Here we collect 10 crystals that contain molybdenum and list their mean nearest-neighbour distance and formation energy. All values were calculated with MACE-MPA-0, using MACE.

| crystal | mean nearest-neighbour distance (Å) | formation energy (eV/atom) |
|---|---|---|
| Ta3Mo2 (Fmmm) | 2.738 | -0.058 |
| AgPtMo2 (Pmm2) | 2.727 | 0.122 |
| IrMo (P-3m1) | 2.664 | -0.056 |
| V2FeMo (Heusler) | 2.582 | -0.119 |
| MoAs (I4_1md) | 2.534 | -0.178 |
| CrMo5Si2 (P-4m2) | 2.488 | -0.291 |
| Co2Mo (cubic Laves) | 2.471 | 0.041 |
| TaMoC2 (P-3m1) | 2.233 | -0.190 |
| MnMoN2 (P6_3/mmc) | 2.104 | -0.425 |
| CrMo2CN2 (Imm2) | 2.069 | -0.209 |

- The formation energy runs from -0.425 eV/atom for MnMoN2 up to 0.122 eV/atom for AgPtMo2.
- A higher formation energy usually goes with a larger mean nearest-neighbour distance in this table. This is a tendency, and it has exceptions.
- A counterexample is Co2Mo, which has a higher formation energy than V2FeMo (0.041 eV/atom against -0.119 eV/atom) and still a mean nearest-neighbour distance that is smaller (2.471 Å against 2.582 Å).